## Minimum direct gap, mean nearest-neighbour distance and density of crystals that contain germanium

Calculated minimum direct gap, mean nearest-neighbour distance and density for 12 crystals that contain germanium (PBEsol, GPAW 26.7.0). The column of mean atomic mass was worked out from the formulae, not calculated.

| crystal | minimum direct gap (eV) | mean nearest-neighbour distance (Å) | mean atomic mass (u) | density (g/cm³) |
|---|---|---|---|---|
| Si3GeO8 (P3m1) | 4.77 | 1.6263 | 23.7 | 2.15 |
| HfSi2GeO8 (C2) | 4.40 | 1.6730 | 36.3 | 3.58 |
| Si3Ge3N8 (P3) | 3.28 | 1.7681 | 29.6 | 4.24 |
| GeO2 (P4_32_12) | 3.20 | 1.7698 | 34.9 | 3.93 |
| TiGe3O8 (Cmmm) | 1.82 | 1.9009 | 32.8 | 5.60 |
| BaAlGeH (P3m1) | 1.18 | 2.1532 | 59.5 | 4.75 |
| Sc2GeSe4 (I-4m2) | 0.58 | 2.6619 | 68.3 | 5.02 |
| CsGeI2Br (Pmm2) | 0.52 | 2.9739 | 107.8 | 4.66 |
| Sc2GeTe2Se2 (I-4m2) | 0.35 | 2.7676 | 82.2 | 5.36 |
| Sr2Ge (Pnma) | 0.32 | 3.1799 | 82.6 | 4.21 |
| Si3Ge4Sn (P-4m2) | 0.24 | 2.4433 | 61.7 | 4.45 |
| Ge3Sn3Te3SeS2 (Cm) | 0.19 | 2.7950 | 91.7 | 6.00 |

Where the mean nearest-neighbour distance is larger, the mean atomic mass tends to be higher as well. Against the trend, TiGe3O8 has a mean atomic mass of 32.8 u, lower than the 36.3 u of HfSi2GeO8, even though its mean nearest-neighbour distance of 1.9009 Å is larger than the 1.6730 Å of HfSi2GeO8. Sr2Ge has the largest mean nearest-neighbour distance, at 3.1799 Å. Si3GeO8 has the smallest, at 1.6263 Å.